Maximum zone-centre phonon frequency without LO shift, minimum optical phonon frequency, mean nearest-neighbour distance and minimum direct gap computed for a set of crystals of three elements

The values of maximum zone-centre phonon frequency without LO shift, minimum optical phonon frequency, mean nearest-neighbour distance and minimum direct gap shown here for 6 crystals of three elements were obtained from calculations with AM05, run in SIESTA 5.4.2.

| crystal | max. phonon at Γ, no LO shift (cm⁻¹) | min. optical phonon at Γ (cm⁻¹) | mean nearest-neighbour distance (Å) | minimum direct gap (eV) |
|---|---|---|---|---|
| CdSO4 (Pmn2_1) | 1093 | 58.9 | 1.6299 | 3.3 |
| Li2MoO4 (spinel) | 892 | 119.1 | 1.8883 | 3.8 |
| Sc2AlN3 (P-3m1) | 702 | 187.1 | 2.1566 | 1.8 |
| SrMg2N2 (P4mm) | 605 | 66.9 | 2.1669 | 1.4 |
| RbBiO2 (C2/c) | 509 | 60.7 | 2.3202 | 2.0 |
| HgZnTe2 (R3m) | 190 | 33.6 | 2.7083 | 0.3 |

The order of the crystals by mean nearest-neighbour distance is the exact opposite of their order by maximum zone-centre phonon frequency without LO shift. Among these crystals, HgZnTe2 has the largest mean nearest-neighbour distance, 2.7083 Å, and CdSO4 has the smallest, 1.6299 Å.